Calculated maximum zone-centre phonon frequency without LO shift, minimum optical phonon frequency, density and minimum direct gap of crystals of three elements

The values in the table are not measured but calculated: maximum zone-centre phonon frequency without LO shift, minimum optical phonon frequency, density and minimum direct gap for 6 crystals of three elements, obtained with rSCAN in VASP.

| crystal | structure | max. phonon at Γ, no LO shift (cm⁻¹) | min. optical phonon at Γ (cm⁻¹) | density (g/cm³) | minimum direct gap (eV) |
|---|---|---|---|---|---|
| TlPbI3 | cubic perovskite | 90.69 | −36 | 5.36 | 1.583 |
| ScTaO4 | Cmmm | 831.34 | 36 | 6.75 | 3.064 |
| GaInAs2 | P-4m2 | 247.96 | 49 | 5.44 | 0.259 |
| SrSnO3 | cubic perovskite | 714.17 | 83 | 6.31 | 3.031 |
| GaInN2 | P-4m2 | 632.90 | 163 | 6.61 | 0.676 |
| SiSnC2 | P-4m2 | 723.47 | 241 | 5.49 | 2.363 |

The density ranges from 5.36 g/cm³ for TlPbI3 up to 6.75 g/cm³ for ScTaO4. On the whole, a higher maximum zone-centre phonon frequency without LO shift goes with a higher density in this table. Not every pair follows this. Although SiSnC2 has a higher maximum zone-centre phonon frequency without LO shift than GaInN2 (723.47 cm⁻¹ against 632.90 cm⁻¹), its density is lower (5.49 g/cm³ against 6.61 g/cm³).

The table reports imaginary phonon frequencies as negative numbers. When such a negative frequency appears, we conclude that the structure, as set up here, is not stable.